Computed change in volume per atom and distance to the site's neighbours of point defects in crystals that contain chlorine

Using MACE-MPA-0 within MACE 0.3.16, we calculated the change in volume per atom and distance to the site's neighbours of 10 point defects in crystals that contain chlorine. The results are collected in the table.

```json
[
  {"crystal": "CaClF", "crystal structure": "P4/nmm", "defect": "Cs-doped, cell of 24 atoms", "change in volume (%)": 10.48, "mean distance to neighbours (Å)": 2.8536},
  {"crystal": "Sc2BiClO4", "crystal structure": "P4/mmm", "defect": "6.25% P", "change in volume (%)": 7.06, "mean distance to neighbours (Å)": 2.4481},
  {"crystal": "Li3BrCl2", "crystal structure": "Immm", "defect": "S-doped, cell of 30 atoms", "change in volume (%)": 1.62, "mean distance to neighbours (Å)": 2.4322},
  {"crystal": "SrCl2", "crystal structure": "fluorite", "defect": "6.25% Se", "change in volume (%)": 1.27, "mean distance to neighbours (Å)": 3.0644},
  {"crystal": "Ag2BrCl", "crystal structure": "R-3m", "defect": "7.14% Zn, −1.5% biaxial strain in the (0001) plane", "change in volume (%)": 0.43, "mean distance to neighbours (Å)": 2.6098},
  {"crystal": "RbKCl2", "crystal structure": "P4/mmm", "defect": "12.5% Sr", "change in volume (%)": 0.07, "mean distance to neighbours (Å)": 3.1920},
  {"crystal": "Na6MnCl8", "crystal structure": "Fm-3m", "defect": "8.33% Mg", "change in volume (%)": -0.67, "mean distance to neighbours (Å)": 2.5852},
  {"crystal": "Ca2Br3Cl", "crystal structure": "Pm", "defect": "Cu-doped, cell of 24 atoms", "change in volume (%)": -1.31, "mean distance to neighbours (Å)": 2.7234},
  {"crystal": "DyBi2ClO4", "crystal structure": "P4/mmm", "defect": "Zn-doped, cell of 32 atoms", "change in volume (%)": -1.33, "mean distance to neighbours (Å)": 2.0132},
  {"crystal": "CsCl", "crystal structure": "CsCl type", "defect": "25% Ba", "change in volume (%)": -3.83, "mean distance to neighbours (Å)": 3.5889}
]
```

No consistent trend connects the distance to the site's neighbours with the change in volume per atom in the present data. Of all entries, Cs-doped CaClF shows the largest change in volume per atom, 10.48 %, whereas the change in volume per atom of CsCl with 25% Ba, −3.83 %, is the smallest.